Results on Drude plasma energy and basal-plane product of resistivity and mean free path for crystals of three elements

Calculations with SG4 in VASP 6.6.1 have now been completed for 9 crystals of three elements, and the table presents the resulting Drude plasma energy and basal-plane product of resistivity and mean free path. The mean atomic mass listed in the table is not a result of the calculations but follows directly from the chemical formula.

| crystal | Drude plasma energy (eV) | basal-plane product of resistivity and mean free path (×10⁻¹⁶ Ω m²) | mean atomic mass (u) |
|---|---|---|---|
| ScHfN2 (R-3m) | 6.8 | 10.39 | 62.9 |
| ScTiN2 (R-3m) | 5.8 | 9.93 | 30.2 |
| TaCuIr2 (P4/mmm) | 3.5 | 24.78 | 157.2 |
| NbRuGe (P-6m2) | 5.5 | 14.58 | 88.9 |
| V2GeC (R3m) | 4.3 | 9.70 | 46.6 |
| NbRhIr2 (P4/mmm) | 5.6 | 10.67 | 145.1 |
| TaCo2Cu (P4/mmm) | 2.8 | 33.04 | 90.6 |
| TaRuGe (P-6m2) | 5.7 | 13.74 | 118.2 |
| TaAl2Cu (P4/mmm) | 5.1 | 16.38 | 74.6 |

On the whole, basal-plane product of resistivity and mean free path and mean atomic mass move in the same direction across the table, although individual crystals depart from this. The comparison of TaAl2Cu with NbRhIr2 runs against this tendency. Although the basal-plane product of resistivity and mean free path of TaAl2Cu is larger, at 16.38 ×10⁻¹⁶ Ω m² compared with 10.67 ×10⁻¹⁶ Ω m², its mean atomic mass of 74.6 u is lower than the 145.1 u of NbRhIr2. Averaged over the 3 crystals that contain copper, the basal-plane product of resistivity and mean free path is 24.73 ×10⁻¹⁶ Ω m². For the remaining crystals the mean is 11.50 ×10⁻¹⁶ Ω m².